# Crystals that contain nitrogen: band gaps

This table contains 11 crystals that contain nitrogen. Their band gaps were not taken from experiment but calculated with r2SCAN in GPAW 26.7.0. These calculations were performed on structures that had already been relaxed at the PBEsol level. The mean atomic mass is not a calculated result but follows directly from the chemical formula.

```
crystal           band gap (eV)  mean atomic mass (u)
AgAu2N (P4/mmm)           0.158                   129
TaN (rock salt)           0.000                    97
In3As2N (Imm2)            0.000                    85
Co2IN (P3m1)              0.000                    65
ZrGeN2 (P4/mmm)           0.000                    48
Ga2PN (P3m1)              0.000                    46
Sc2InN3 (P2_1/m)          1.652                    41
YScGaN3 (Cmmm)            0.916                    41
Ca2ZnN2 (I4/mmm)          0.969                    35
Al5GaN6 (R3)              4.437                    24
Li8PH2N (I-4)             1.884                     9
```

The mean atomic mass and the band gap largely run in opposite directions: the larger the band gap, the lower the mean atomic mass in most cases. Against this tendency, the mean atomic mass of AgAu2N (129 u) is higher than that of Co2IN (65 u), even though the band gap of AgAu2N (0.158 eV) is larger than that of Co2IN (0.000 eV). Averaged over the 3 crystals that contain gallium, the band gap is 1.784 eV. For the other crystals the average is 0.583 eV.